Effective electron mass and minimum direct gap calculated for crystals that contain germanium

Using GPAW, we computed the effective electron mass and minimum direct gap of 10 crystals that contain germanium at the MS2 level. The results are listed in the table. The structures entering the calculations were taken from an earlier relaxation with rev-vdW-DF2. Unlike the other columns, the mean atomic mass does not result from the calculations and is obtained from the formula alone.

```
crystal      structure  electron mass (mₑ)  mean atomic mass (u)  minimum direct gap (eV)
Ge5Sn3TeSe7         Pm                0.22                 87.48                    0.641
Ge4TeSe2S           Pm                0.26                 76.02                    0.840
ScGe2SbS5         P3m1                0.76                 52.48                    0.898
GeSe              Pnma                0.23                 75.80                    1.034
MgGeSn2O4           Cm                1.44                 49.79                    1.145
GeSnS2          Pmc2_1                0.33                 63.86                    1.277
GeSnO2          Pmc2_1                0.36                 55.83                    1.698
GeSnO2          Cmc2_1                0.43                 55.83                    2.139
Ge5O6           P2_1/c                0.51                 41.74                    2.336
MgSi2GeO6           R3                1.19                 24.91                    3.696
```

The effective electron mass ranges from 0.22 mₑ for Ge5Sn3TeSe7 to 1.44 mₑ for MgGeSn2O4. A larger effective electron mass is, for most of the crystals, accompanied by a lower mean atomic mass.

For Ge4TeSe2S and GeSe the trend is reversed: Ge4TeSe2S has the larger effective electron mass of the two (0.26 mₑ against 0.23 mₑ), while its mean atomic mass is higher (76.02 u against 75.80 u). A mean effective electron mass of 0.24 mₑ is found for the 3 crystals that contain selenium, and one of 0.72 mₑ for all others.